Crystals that contain chlorine: band gap and formation energy

The table lists the band gap and formation energy of 11 crystals that contain chlorine, all calculated with PBE in VASP.

<table>
<tr><th>crystal</th><th>structure</th><th>band gap (eV)</th><th>formation energy (eV/atom)</th></tr>
<tr><td>Bi3Sb4Cl3</td><td>C2/m</td><td>0.00</td><td>-0.16</td></tr>
<tr><td>Na3VP2Cl2</td><td>Fmm2</td><td>0.62</td><td>-0.73</td></tr>
<tr><td>CsCaCl3</td><td>P6_3/mmc</td><td>4.97</td><td>-2.28</td></tr>
<tr><td>Cs3ClO</td><td>Pnma</td><td>1.58</td><td>-1.40</td></tr>
<tr><td>InH2Cl</td><td>P6/mmm</td><td>0.00</td><td>0.12</td></tr>
<tr><td>Cs2AgBiCl6</td><td>Fm-3m</td><td>1.84</td><td>-1.38</td></tr>
<tr><td>Rb2Sr2I3Cl3</td><td>Pmmm</td><td>3.56</td><td>-1.96</td></tr>
<tr><td>Cs2Li2Br3Cl</td><td>P4mm</td><td>4.10</td><td>-1.79</td></tr>
<tr><td>Rb2HfI5Cl</td><td>I4mm</td><td>2.10</td><td>-1.45</td></tr>
<tr><td>Cs2SnPbI5Cl</td><td>Pmmm</td><td>1.03</td><td>-1.13</td></tr>
<tr><td>La2Te2BrCl</td><td>Pmc2_1</td><td>0.77</td><td>-1.90</td></tr>
</table>

Crystals with a larger band gap tend to have a lower formation energy. Not every pair fits, however. Compared with La2Te2BrCl, Cs2AgBiCl6 has the larger band gap, 1.84 eV against 0.77 eV, and still its formation energy of -1.38 eV/atom is higher than the -1.90 eV/atom of La2Te2BrCl. The formation energy ranges from -2.28 eV/atom for CsCaCl3 up to 0.12 eV/atom for InH2Cl.

Whether each of these crystals can be made is not something these calculations can decide, and some of them have so far existed only on paper.